### The formation energy and band gap of crystals of three elements

The following table holds the formation energy and band gap of 9 crystals of three elements. Each value was obtained from a BLYP calculation in SIESTA.

| crystal | structure | formation energy (eV/atom) | band gap (eV) |
|---|---|---|---|
| ScTaO4 | P2/c | −3.5165 | 3.86 |
| Cs2HI | P4/mbm | −1.1049 | 3.20 |
| Cd4Te3Se | P-43m | −0.5304 | 0.32 |
| ZrHfO4 | P-4m2 | −3.6505 | 4.15 |
| Cs2IF | P4/mbm | −2.3500 | 2.97 |
| Cu3RhN | Pm-3m | 0.2597 | 0.00 |
| Li2AgBr3 | C2/m | −1.4053 | 2.64 |
| PbZrO3 | cubic perovskite | −2.6377 | 2.25 |
| Nb6CN2 | P-31m | −0.8581 | 0.00 |

The formation energy is highest for Cu3RhN (0.2597 eV/atom). It is lowest for ZrHfO4 (−3.6505 eV/atom). The band gap and the formation energy broadly run in opposite directions.

Compare Cs2HI with PbZrO3. The band gap is 3.20 eV for Cs2HI and 2.25 eV for PbZrO3. The formation energy, however, is −1.1049 eV/atom for Cs2HI and −2.6377 eV/atom for PbZrO3, so it is higher for Cs2HI. Of the crystals in the table, 3 contain oxygen. Their formation energy averages −3.2682 eV/atom, against −0.9982 eV/atom for the others.